Surface energy, band gap and mean nearest-neighbour distance of films with (110) faces

We consider 7 films with (110) faces. Their surface energy, band gap and mean nearest-neighbour distance were calculated at the PBE+D4 level with CP2K and are listed in the table.

| crystal | crystal structure | film | surface energy (J/m²) | band gap (eV) | mean nearest-neighbour distance (Å) |
|---|---|---|---|---|---|
| KCl(110) | CsCl type | 13.6 Å | 0.27 | 4.26 | 3.2621 |
| SrCaSbI(110) | P4/mmm | 6.6 Å | 0.36 | 0.90 | 3.1871 |
| TeSe(110) | P4/mmm | 11.6 Å | 0.36 | 0.00 | 2.8914 |
| CdSe(110) | zinc blende | 4.3 Å | 0.39 | 1.96 | 2.5957 |
| CuSe(110) | zinc blende | 9.6 Å | 0.66 | 0.00 | 2.3511 |
| GaP(110) | zinc blende | 11.5 Å | 1.10 | 1.11 | 2.3406 |
| CaSO4(110) | F-43m | 9.0 Å | 0.43 | 3.92 | 1.6053 |

The data give no clear sign that the band gap depends on the surface energy. Taking only the 3 crystals that contain selenium, the mean band gap comes to 0.65 eV. Over all other entries it is 2.55 eV.